### Overview of ionisation energy and electron affinity in films that contain silicon

For 13 films that contain silicon, the ionisation energy and electron affinity were calculated with LDA using CP2K, and the results are given below. A prior relaxation with PBE provided the crystal structures for these calculations.

```
crystal,crystal structure,film,ionisation energy (eV),electron affinity (eV)
CaAl2Si2(11-20),P-3m1,8.3 Å,4.041,3.64
SiGe6(100),C2/m,"16.3 Å, H-capped",4.231,3.69
SiGe(11-20),P3m1,"8.0 Å, H-capped",4.439,3.22
SiGe2Sn(11-20),R3m,"8.4 Å, H-capped",4.443,3.49
Si2GeC(11-20),P3m1,7.0 Å,4.578,4.54
Si5Pb3(11-20),R3m,4.3 Å,4.602,4.51
Si3C(11-20),P3m1,3.4 Å,4.765,4.63
SiGe2C3(010),Cm,6.4 Å,4.782,4.50
Si3Ge5C2(010),Cm,7.3 Å,4.841,4.53
CdSiAs2(11-20),R3m,8.3 Å,4.977,4.65
Si3GeC2(100),Imm2,8.1 Å,5.244,5.02
MgSiN2(11-20),P3m1,4.7 Å,5.511,4.02
SiGeO4(110),C222_1,10.2 Å,8.731,4.90
```

- The highest ionisation energy in the table belongs to SiGeO4(110) (8.731 eV), the lowest to CaAl2Si2(11-20) (4.041 eV).
- Where the ionisation energy is higher, the electron affinity is usually larger too.
- Against this tendency, MgSiN2(11-20) combines a higher ionisation energy than Si3C(11-20) (5.511 eV against 4.765 eV) with an electron affinity that is smaller (4.02 eV against 4.63 eV).